Calculated lattice parameter a and density of crystals with the rock-salt structure

For 13 crystals with the rock-salt structure we calculated the lattice parameter a and density with LDA in CP2K 2026.2. The values are set out in the following table.

| crystal | a (Å) | density (g/cm³) |
|---|---|---|
| PbSe | 6.0032 | 8.782 |
| ZnTe | 5.6306 | 7.180 |
| CoO | 4.1281 | 7.075 |
| MnAs | 5.0257 | 6.795 |
| ZrS | 5.1207 | 6.098 |
| ZrB | 4.8286 | 6.020 |
| VB | 4.2083 | 5.503 |
| MgTe | 5.9155 | 4.874 |
| CaTe | 6.2295 | 4.606 |
| MgSe | 5.4433 | 4.253 |
| MgO | 4.1946 | 3.627 |
| CsCl | 6.7710 | 3.602 |
| MgS | 5.1677 | 2.712 |

No clear trend links lattice parameter a with density across these crystals. The density ranges from 2.712 g/cm³ for MgS to 8.782 g/cm³ for PbSe. A similar lattice parameter a does not guarantee a similar density. PbSe (6.0032 Å) and MgTe (5.9155 Å) have densities of 8.782 g/cm³ and 4.874 g/cm³ respectively. For the 4 entries that contain magnesium, the mean density is 3.866 g/cm³. The remaining entries have a mean of 6.185 g/cm³.